Below, 12 films that contain manganese are listed together with their mean nearest-neighbour distance and maximum atomic spin moment. All values were computed in Quantum ESPRESSO with PBE.

| crystal | crystal structure | film | mean nearest-neighbour distance (Å) | max. spin moment of an atom (μB) |
|---|---|---|---|---|
| MnCoSi(100) | Pnma | 5.7 Å | 2.30 | 3.3 |
| Mn3CrB4(001) | – | 8 Å, Cr at the surface | 1.94 | 1.8 |
| MnCoPb(11-20) | P6_3/mmc | 6.7 Å | 2.64 | 3.6 |
| Na2MnCl4(010) | Pbam | 6.0 Å | 2.56 | 4.3 |
| MnNiAs(110) | half-Heusler | 6.0 Å | 2.40 | 3.6 |
| Mn3BP2(001) | – | 9 Å, B at the surface | 2.16 | 1.9 |
| MnNi2Ge(110) | Heusler | 4.1 Å | 2.46 | 3.8 |
| MnPtSb(110) | half-Heusler | 8.8 Å | 2.63 | 3.9 |
| MnCoB2(100) | Pmn2_1 | 7.6 Å | 1.94 | 2.7 |
| MnCoAs2(100) | Pmn2_1 | 3.4 Å | 2.36 | 2.6 |
| MnS(001) | rock salt | 15.3 Å | 2.52 | 4.1 |
| MnCoSb(110) | half-Heusler | 8.2 Å | 2.45 | 3.4 |

A larger mean nearest-neighbour distance is, for most entries, accompanied by a larger maximum atomic spin moment. Compared with MnS(001), MnCoPb(11-20) combines a larger mean nearest-neighbour distance (2.64 Å versus 2.52 Å) with a smaller maximum atomic spin moment (3.6 μB versus 4.1 μB), contrary to the tendency stated above. For the crystals that contain boron, 3 in number, the maximum atomic spin moment averages 2.1 μB. The others average 3.6 μB.